Films with (001) faces that contain oxygen, calculated ionisation energy, band gap and electron affinity

Each row gives ionisation energy, band gap and electron affinity for one of 6 films with (001) faces that contain oxygen. The values come from PBE calculations in GPAW 26.7.0. The crystal structures were relaxed beforehand with LDA.

\begin{tabular}{lrrrrr}
\hline
crystal & crystal structure & film & ionisation energy (eV) & band gap (eV) & electron affinity (eV) \\
\hline
SiO2(001) & P4\_12\_12 & 5.1 Å & 7.633 & 3.5 & 4.1 \\
ZnSnO3(001) & C2/m & 5.8 Å & 7.576 & 2.0 & 5.5 \\
TiO2(001) & P4\_2/mnm & 5.8 Å & 6.712 & 2.7 & 4.0 \\
ZrHfO4(001) & P2\_1/c & 10.7 Å & 6.496 & 3.6 & 2.9 \\
Ta2O5(001) & C2/m & 13.8 Å & 6.369 & 2.2 & 4.2 \\
MgO(001) & rock salt & 10.4 Å & 5.156 & 3.7 & 1.4 \\
\hline
\end{tabular}

The band gap and the electron affinity tend to move in opposite directions in this table. An exception: SiO2(001) has a larger band gap than TiO2(001) (3.5 eV against 2.7 eV), yet its electron affinity of 4.1 eV is larger than the 4.0 eV of TiO2(001). ZnSnO3(001) and MgO(001) mark the two ends of the electron affinity range. The value is 5.5 eV for ZnSnO3(001) and 1.4 eV for MgO(001).